## Mean nearest-neighbour distance and shear modulus in crystals of space group R3m that contain arsenic

For 11 crystals of space group R3m that contain arsenic I give here the mean nearest-neighbour distance and shear modulus. The values come from my own calculations with PBEsol, run in VASP 6.6.1. Mean atomic masses are taken from the formula of each crystal. They are not calculated results.

| crystal | mean nearest-neighbour distance (Å) | mean atomic mass (u) | shear modulus (GPa) |
|---|---|---|---|
| Al4As2PN | 2.2225 | 37.84 | 31 |
| Al3BAs4 | 2.3127 | 48.93 | 44 |
| Ga2AsP | 2.3787 | 61.34 | 48 |
| Al7Sb2As2P3 | 2.4370 | 48.23 | 37 |
| Al3Ga2SbAs4 | 2.4732 | 64.18 | 37 |
| Al3In2SbAs4 | 2.5086 | 73.20 | 31 |
| Al2SbAs | 2.5185 | 62.66 | 33 |
| Al3Ga2Sb4As | 2.5954 | 78.24 | 31 |
| In4Sb2AsP | 2.6710 | 101.09 | 22 |
| NaAsTeSe | 2.8177 | 76.12 | 22 |
| BiSb6As | 2.8468 | 126.81 | 26 |

On the whole, the shear modulus is lower where the mean nearest-neighbour distance is larger. The tendency does not hold for Al3Ga2SbAs4 and Al4As2PN: with 2.4732 Å the mean nearest-neighbour distance of Al3Ga2SbAs4 is larger than the 2.2225 Å of Al4As2PN, while the shear modulus of Al3Ga2SbAs4, 37 GPa, is higher than that of Al4As2PN, 31 GPa. Averaged over the 3 crystals that contain gallium, the shear modulus comes to 39 GPa, against 31 GPa for the rest.